For 10 crystals of space group Cm that contain arsenic, we calculated the density, mean nearest-neighbour distance and band gap with PBEsol, using the unnamed code. The results are collected in the table. You do not need a calculation for the mean atomic mass: it is determined by the formula alone.

| crystal | mean atomic mass (u) | density (g/cm³) | mean nearest-neighbour distance (Å) | band gap (eV) |
|---|---|---|---|---|
| Al4SbAs3 | 56.8 | 3.879 | 2.482 | 1.0 |
| AlIn5As2P4 | 72.9 | 4.780 | 2.484 | 0.6 |
| Al5In2Sb3AsP3 | 64.1 | 4.184 | 2.486 | 0.6 |
| Al7Sb4As3 | 64.3 | 4.064 | 2.529 | 0.8 |
| AlGa4SbAsP3 | 59.5 | 4.461 | 2.395 | 0.7 |
| Al2GaInSbAs3 | 73.1 | 4.749 | 2.500 | 0.5 |
| AlGaIn2AsN3 | 55.4 | 5.990 | 2.062 | 0.0 |
| In7Sb4As3 | 108.3 | 5.665 | 2.699 | 0.0 |
| Al4In2Sb4AsP | 77.5 | 4.560 | 2.597 | 0.0 |
| Al2GaAsP2 | 43.4 | 3.414 | 2.379 | 1.3 |

If you compare the band gap and the density column, you will see that a larger band gap mostly goes with a lower density. One exception is AlIn5As2P4, whose band gap of 0.6 eV is larger than the 0.0 eV of Al4In2Sb4AsP, whilst its density, 4.780 g/cm³, is higher than 4.560 g/cm³. If you split the table into the 6 crystals that contain indium and the rest, the mean band gap is 0.3 eV for the first group and 0.9 eV for the second. Calculations of this kind do not tell us whether all of these crystals can be made. Some of them exist only on paper.